## Crystals that contain selenium: effective electron mass, effective hole mass and band gap

The table lists the effective electron mass, effective hole mass and band gap of 14 crystals that contain selenium, calculated with TASK in GPAW. The crystal structures had been relaxed with r2SCAN before these calculations. Mean atomic masses were taken from the formulas and did not come from the calculations.

```
crystal	structure	electron mass (mₑ)	hole mass (mₑ)	band gap (eV)	mean atomic mass (u)
CaCo2Se4	spinel	0.62	1.943	1.17	67.7
Ag6AsPSe8	Pm	0.27	1.280	0.93	86.6
Mg4SeO3	Pm-3m	0.34	0.762	5.83	28.0
Sr3Te2Se	P-6m2	0.51	0.643	3.38	99.5
Li2Ga2Se3S	C2	0.48	0.618	3.85	52.8
Ge5SnTeSe5	P3m1	0.23	0.612	0.70	83.7
CaMgSe2	C2/m	0.61	0.527	4.26	55.6
Ca3Te2Se	P-6m2	0.52	0.510	2.88	75.7
ZnCdSeS	P3m1	0.20	0.489	2.29	72.2
Zn4SeS3	Pmm2	0.22	0.436	3.42	54.6
Cd4TeSe2S	Cm	0.15	0.363	1.76	95.9
Zn2CdTeSe2	P3m1	0.15	0.350	1.13	88.1
Be4Te3Se	P-4m2	0.36	0.321	3.07	62.2
GaAuHg2Se3S	Cm	0.09	0.156	0.50	117.1
```

As a tendency, the mean atomic mass was lower for crystals with a larger band gap. Sr3Te2Se and CaCo2Se4 did not follow this tendency. Sr3Te2Se had the larger band gap of the two (3.38 eV against 1.17 eV), but its mean atomic mass of 99.5 u was higher than the 67.7 u of CaCo2Se4. Mg4SeO3 had the largest band gap in the table (5.83 eV), and GaAuHg2Se3S had the smallest band gap (0.50 eV).